For this exercise, 15 point defects in crystals that contain palladium were calculated with PET-OMat-S in UPET 0.3.1, and the table gives their outward shift of the neighbours and maximum shift of a host atom.

| crystal | crystal structure | defect | mean outward shift of neighbours (Å) | max. shift of a host atom (Å) |
|---|---|---|---|---|
| ZrPdAs | P-62m | Pd-on-Zr antisite, cell of 27 atoms | -0.01 | 0.070 |
| YAlPd | P-62m | Al vacancy, cell of 26 atoms | 0.02 | 0.246 |
| Pd2BiSb | P-6m2 | Sb-on-Pd antisite, cell of 32 atoms | 0.14 | 0.196 |
| Pd5GeSn | P4/mmm | Pd-on-Sn antisite, cell of 28 atoms | -0.02 | 0.026 |
| AlPd | CsCl type | Pd vacancy, cell of 31 atoms | -0.07 | 0.071 |
| PdRuSi4 | R-3m | Si-on-Pd antisite, cell of 24 atoms | 0.04 | 0.047 |
| MnFePd6 | Fm-3m | Pd-on-Mn antisite, cell of 32 atoms | 0.02 | 0.019 |
| MnPd | CsCl type | Pd vacancy, cell of 31 atoms | -0.07 | 0.070 |
| PdPt2 | I4/mmm | Pd vacancy, cell of 26 atoms | -0.05 | 0.070 |
| NiPdSiGe | P2_1/m | Ge-on-Pd antisite, cell of 32 atoms | 0.04 | 0.352 |
| PdSbSe | P2_13 | Pd-on-Se antisite, cell of 24 atoms | -0.06 | 0.576 |
| HfPdSn | half-Heusler | Pd vacancy, cell of 23 atoms | -0.11 | 0.128 |
| Cu2AgPd | P4/mmm | Pd vacancy, cell of 31 atoms | -0.04 | 0.058 |
| Pd4Mo | R-3m | Mo vacancy, cell of 34 atoms | -0.02 | 0.139 |
| LiPd2Ge | Heusler | Pd vacancy, cell of 31 atoms | -0.14 | 0.283 |

For this set, the outward shift of the neighbours and the maximum shift of a host atom appear to be unrelated.